# Table of density and formation energy for crystals of two elements

Below are 17 crystals of two elements with their density and formation energy, all computed with PBE using SIESTA.

```
crystal  structure  density (g/cm³)  formation energy (eV/atom)
SrMg2       I4/mmm             2.37                      -0.053
Si2C          Imma             3.01                       0.437
Rb2As3        Fmmm             3.51                      -0.502
Sc2O3          R-3             3.65                      -3.568
Na3Ag2      P4/mmm             3.77                       0.023
VO2           I4/m             3.80                      -2.472
RbF      CsCl type             4.28                      -2.751
NbSi2     fluorite             4.46                       0.340
Al2In    CdI2 type             4.58                       0.165
Cs3Bi     P6_3/mmc             4.64                      -0.445
NaSn2        Fd-3m             4.66                       0.032
V3Al         Pm-3n             5.34                      -0.146
SnC         P6_3mc             6.45                       0.841
Cr2N         P-31m             6.75                      -0.522
FeRu     CsCl type             9.97                       0.148
PtBi4       P4/nbm            11.59                      -0.072
VPt3        I4/mmm            17.66                      -0.466
```

SnC has the highest formation energy in the table (0.841 eV/atom), and Sc2O3 has the lowest formation energy (-3.568 eV/atom). Here the formation energy gives no clear indication of the density.